# Table of density of states near the Fermi level and substitution energy for point defects in crystals that contain titanium

For 9 point defects in crystals that contain titanium I calculated the density of states near the Fermi level and substitution energy with r2SCAN in VASP. The results are in the table that follows.

| crystal | crystal structure | defect | DOS within 0.4 eV of the Fermi level (states/eV per atom) | substitution energy (eV) |
|---|---|---|---|---|
| TiTaCN | R3m | Bi-doped, cell of 52 atoms | 0.3 | 8.9 |
| Ti3In | P6_3/mmc | Ga-doped, cell of 24 atoms | 1.1 | −0.5 |
| Ti3In3Ir2 | P-62m | Sc-doped, cell of 24 atoms | 0.4 | −0.4 |
| HfTi7N4 | Amm2 | C-doped, cell of 24 atoms | 0.5 | 1.9 |
| Ti5Al2C3 | R-3m | Zn-doped, cell of 40 atoms | 0.4 | 0.7 |
| TiCr2 | cubic Laves | Ta-doped, cell of 24 atoms | 0.6 | −0.2 |
| Ti6CN5 | C2/m | B-doped, cell of 24 atoms | 0.3 | 2.7 |
| TiAu2 | I4/mmm | Hf-doped, cell of 27 atoms | 0.5 | −0.5 |
| TiCo2 | cubic Laves | Pt-doped, cell of 24 atoms | 1.3 | −0.7 |

Sorting the table by density of states near the Fermi level puts most crystals in roughly the reverse order by substitution energy, so a higher density of states near the Fermi level usually means a lower substitution energy. I find that C-doped HfTi7N4 and Sc-doped Ti3In3Ir2 break the tendency. C-doped HfTi7N4 has the higher density of states near the Fermi level (0.5 states/eV per atom to 0.4 states/eV per atom), while its substitution energy, 1.9 eV, is higher than that of Sc-doped Ti3In3Ir2, −0.4 eV.

Defect energies are given for neutral defects, with atoms exchanged with the pure elements.